Calculated band gap and maximum lasting d-shell moment for crystals that contain nickel

We calculate the band gap and maximum lasting d-shell moment of 13 crystals that contain nickel with PBEsol+DMFT, running w2dynamics 1.1.5 on the bands of Quantum ESPRESSO 7.5, and collect the results in this table. We take the crystal structures from relaxations carried out with HSE06. The calculations assume a paramagnet at 600 K.

| crystal | structure | band gap (eV) | max. lasting moment of a d shell (μB) |
|---|---|---|---|
| SrNiO3 | P6_3mc | 2.0 | 0.0 |
| MgNiO3 | R-3 | 1.7 | 0.0 |
| TiNiGe | half-Heusler | 0.5 | 0.0 |
| ZrNiGe | half-Heusler | 0.6 | 0.0 |
| La2NiS4 | I4/mmm | 0.0 | 0.5 |
| La2NiSe4 | I4/mmm | 0.0 | 0.5 |
| CaNiO2 | Cmcm | 1.9 | 1.8 |
| Y2NiO4 | I4/mmm | 1.1 | 1.8 |
| BaY2NiO5 | Immm | 2.5 | 1.8 |
| NiWO4 | P2/c | 3.4 | 1.9 |
| NiMoO4 | Cmcm | 3.6 | 1.9 |
| Mg2NiO3 | Immm | 5.4 | 1.9 |
| ZrNiO3 | R-3 | 4.5 | 1.9 |

- Averaged over the 9 crystals that contain oxygen, the band gap comes to 2.9 eV. The other crystals give a mean of 0.3 eV.
- The band gap and the maximum lasting d-shell moment tend to rise together: a larger band gap usually comes with a larger maximum lasting d-shell moment.
- The tendency does not hold for SrNiO3 and La2NiS4. Although SrNiO3 has a larger band gap (2.0 eV, against 0.0 eV for La2NiS4), its maximum lasting d-shell moment of 0.0 μB is smaller than the 0.5 μB of La2NiS4.